**Calculated electron affinity and band gap of films that contain aluminium**

This table collects calculated electron affinity and band gap for 17 films that contain aluminium, obtained with PBE in PySCF. The geometries used here come from an earlier relaxation with PBEsol.

| crystal | crystal structure | film | electron affinity (eV) | band gap (eV) |
|---|---|---|---|---|
| AlInP2(11-20) | R3m | 6.0 Å | 4.96 | 0.6 |
| AlIn2N3(110) | – | 11 Å, Al at the surface | 4.84 | 0.3 |
| AlIn4AsP4(11-20) | R3m | 6.2 Å | 4.75 | 0.6 |
| AlP(110) | – | 12 Å, P at the surface | 4.67 | 1.3 |
| AlInAs2(11-20) | R3m | 6.2 Å | 4.64 | 0.4 |
| Al6SbAs2P3(100) | C2 | 18.0 Å | 4.57 | 0.8 |
| Al3In2As5(100) | I-4m2 | 8.3 Å | 3.96 | 1.0 |
| ScAlAsP(100) | Pmn2_1 | 6.1 Å | 3.96 | 0.9 |
| InAlN2(010) | Pmc2_1 | 5.8 Å | 3.95 | 1.3 |
| AlIn2Sb2P(010) | Imm2 | 4.4 Å | 3.92 | 0.6 |
| Al4BSb5(100) | Imm2 | 4.2 Å | 3.81 | 1.3 |
| Al5Sb3As2(100) | I-4m2 | 4.2 Å | 3.72 | 1.3 |
| AlInSbP(11-20) | R3m | 4.2 Å | 3.63 | 1.7 |
| AlIn2Sb2As(11-20) | P3m1 | 4.4 Å | 3.55 | 1.4 |
| AlGaPN(11-20) | P3m1 | 3.5 Å | 3.11 | 2.5 |
| AlN(110) | zinc blende | 9.3 Å | 2.91 | 2.7 |
| Al2CO(11-20) | P-6m2 | 5.2 Å | 2.77 | 2.0 |

The largest electron affinity in the table belongs to AlInP2(11-20), at 4.96 eV, and the smallest to Al2CO(11-20), at 2.77 eV. In general, the electron affinity is smaller where the band gap is larger. Compared with AlIn2Sb2P(010), AlP(110) goes against the tendency. Its band gap is larger (1.3 eV against 0.6 eV), but its electron affinity is larger (4.67 eV against 3.92 eV).